Survey of mean nearest-neighbour distance, density of states near the Fermi level and surface energy in films with (100) faces

Listed below are 9 films with (100) faces with their mean nearest-neighbour distance, density of states near the Fermi level and surface energy. All values were computed with r2SCAN using the unnamed plane-wave code.

```
crystal         crystal structure    film  mean nearest-neighbour distance (Å)  DOS within 0.2 eV of the Fermi level (states/eV per atom)  surface energy (J/m²)
LaNiBP(100)                P4/nmm   6.0 Å                               2.1383                                                      0.529                    1.3
V2CoRuGe2(100)             Pmn2_1   3.8 Å                               2.3257                                                      0.848                    1.8
CrAl(100)                  P4/nmm  11.9 Å                               2.4390                                                      0.603                    2.7
Zn3Ru(100)                 I4/mmm   7.4 Å                               2.5377                                                      0.584                    1.8
VRh8(100)                  I4/mmm   8.0 Å                               2.5701                                                      1.134                    2.6
AlCu3Pt4(100)              I4/mmm   9.9 Å                               2.5793                                                      0.344                    2.0
Y2AlSi2(100)                 Immm  12.2 Å                               2.6668                                                      0.544                    1.5
ZrAl3(100)                 I4/mmm   6.0 Å                               2.8266                                                      0.602                    1.8
BaSi(100)                    Cmcm   9.9 Å                               2.8856                                                      0.627                    0.8
```

The highest density of states near the Fermi level in the table belongs to VRh8(100) (1.134 states/eV per atom), the lowest to AlCu3Pt4(100) (0.344 states/eV per atom). No clear relation between density of states near the Fermi level and surface energy is apparent in this table. Averaged over the 4 crystals that contain aluminium, the density of states near the Fermi level is 0.523 states/eV per atom. The remaining crystals average 0.744 states/eV per atom. The density of states near the Fermi level hardly separates CrAl(100) (0.603 states/eV per atom) from ZrAl3(100) (0.602 states/eV per atom). Their surface energies, 2.7 J/m² and 1.8 J/m², differ distinctly.